In this round I calculated net spin moments per atom for 10 crystals of space group P4/mmm using SIESTA 5.4.2 with LDA, and I list the values here. All structures were relaxed beforehand with PBEsol, and I kept them fixed for the calculations reported here. I list the mean atomic mass for reference. It comes from the chemical formula, not from the calculations.

| crystal | net moment per atom (μB) | mean atomic mass (u) |
|---|---|---|
| Fe2CoPd | 1.9 | 69.26 |
| MnNi2Si | 0.9 | 50.10 |
| Mn3Zn5Ag2 | 0.8 | 70.75 |
| Ca2MnCoO6 | 0.5 | 29.00 |
| ZnNi6Ge | 0.1 | 61.27 |
| RbFeF4 | 0.0 | 36.22 |
| KCoF3 | 0.0 | 31.01 |
| KFeF3 | 0.0 | 30.39 |
| RbFeBr4 | 0.0 | 76.82 |
| Ba2MnZnO4 | 0.0 | 57.37 |

Among the crystals that contain fluorine, 3 in all, the net spin moment per atom averages 0.0 μB, against 0.6 μB for the others. Knowing the net spin moment per atom of a crystal here tells me little about its mean atomic mass.